Table of calculated band gap, effective hole mass, minimum optical phonon frequency and formation energy: crystals of space group P3m1

For 7 crystals of space group P3m1, the band gap, effective hole mass, minimum optical phonon frequency and formation energy were calculated with PBEsol using the unnamed plane-wave code, and the results are given in the table.

```
crystal,band gap (eV),hole mass (mₑ),min. optical phonon at Γ (cm⁻¹),formation energy (eV/atom)
MgZn3TeS3,0.32,0.271,42.2,-0.816
MgCd5Te3Se3,0.35,0.184,19.0,-0.551
ZnCd5Se3S3,0.56,0.258,23.4,-0.615
AgGaS2,0.71,0.530,58.4,-0.422
Cd4Pb2SeS5,0.91,1.181,-25.4,-0.505
GeSiC2,2.18,0.560,201.8,0.064
AlGaBN3,2.74,0.565,138.6,-0.804
```

The band gap is largest for AlGaBN3 (2.74 eV) and smallest for MgZn3TeS3 (0.32 eV). In most cases, the effective hole mass is larger where the band gap is larger. An exception to this tendency is provided by MgCd5Te3Se3 and MgZn3TeS3: MgCd5Te3Se3 has the larger band gap of the two (0.35 eV against 0.32 eV), yet its effective hole mass (0.184 mₑ) is smaller than that of MgZn3TeS3 (0.271 mₑ). The 4 crystals that contain sulfur have a mean band gap of 0.62 eV, compared with 1.76 eV for the remaining crystals.

It is generally found that PBEsol gives band gaps smaller than those measured. Where a negative frequency appears in the table, an imaginary mode is indicated, and the structure cannot be regarded as stable in this form. These calculations leave open whether every crystal listed can actually be prepared. Some of them exist only on paper.